**Summary of net spin moment per atom and density for crystals that contain ruthenium**

The net spin moment per atom and density of 13 crystals that contain ruthenium were calculated with VASP at the r2SCAN level and are collected in the table. The mean atomic mass column is derived from the formula and is not a result of the runs.

```
crystal              net moment per atom (μB)  density (g/cm³)  mean atomic mass (u)
CoRu4Mo3 (C2)                            0.19            10.91                  93.9
Ru3Pb2Se2 (R-3m)                         0.28            10.51                 125.1
Co3RhRu (Cm)                             1.58            10.20                  76.2
Co4RuMo3 (C2)                            0.68             9.99                  78.1
HfRuPb2O6 (P4/mmm)                       0.20             9.92                  79.0
RuPbO3 (I4/mcm)                          0.38             9.55                  71.3
TiRu2BiO6 (R3)                           0.10             7.81                  55.5
Sr2TiRuO6 (P4/mmm)                       0.20             5.77                  42.0
Ca2RuBiO6 (Fm-3m)                        0.30             5.62                  48.6
Sr3ZrRuO7 (I4mm)                         0.18             5.56                  47.3
Sr3Ti2RuO9 (P4/mmm)                      0.13             5.54                  40.2
CaRuO3 (Pnma)                            0.40             5.51                  37.8
Sr2CaRuO6 (I4/m)                         0.20             5.02                  41.2
```

The net spin moment per atom and the density do not appear to be related here in any clear way. At the top end, Co3RhRu reaches a net spin moment per atom of 1.58 μB, and at the bottom end TiRu2BiO6 has 0.10 μB.